### Tabulated effective hole mass and longitudinal speed of sound for crystals of space group P31m

The following table gives the calculated effective hole mass and longitudinal speed of sound of 11 crystals of space group P31m. The calculations were carried out with PBEsol in VASP 6.6.1.

```
crystal      hole mass (mₑ)  longitudinal speed of sound (km/s)
Si6SnC5               0.605                               8.944
Mg3Zn3Te5Se           0.324                               3.732
Li2Al3AgTe6           0.360                               3.504
Zn6Se5S               0.287                               4.501
Mg2Zn3CdO6            0.633                               5.950
AlB5N6                0.748                              14.261
Sc5AlN6               0.361                               8.495
MgZn3Cd2O6            0.398                               5.386
Al6As5N               0.299                               6.124
Mg3ZnCd2Te6           0.284                               3.470
Al5BN6                0.699                              11.008
```

Of all entries, the effective hole mass of AlB5N6 is the largest, with 0.748 mₑ. The effective hole mass of Mg3ZnCd2Te6 is the smallest, with 0.284 mₑ. A tendency is seen for the effective hole mass to increase with the longitudinal speed of sound: crystals with a higher longitudinal speed of sound mostly show a larger effective hole mass. Comparison of Zn6Se5S with Li2Al3AgTe6 shows a departure from this pattern. The longitudinal speed of sound of Zn6Se5S is higher (4.501 km/s compared with 3.504 km/s), whereas its effective hole mass is smaller (0.287 mₑ compared with 0.360 mₑ).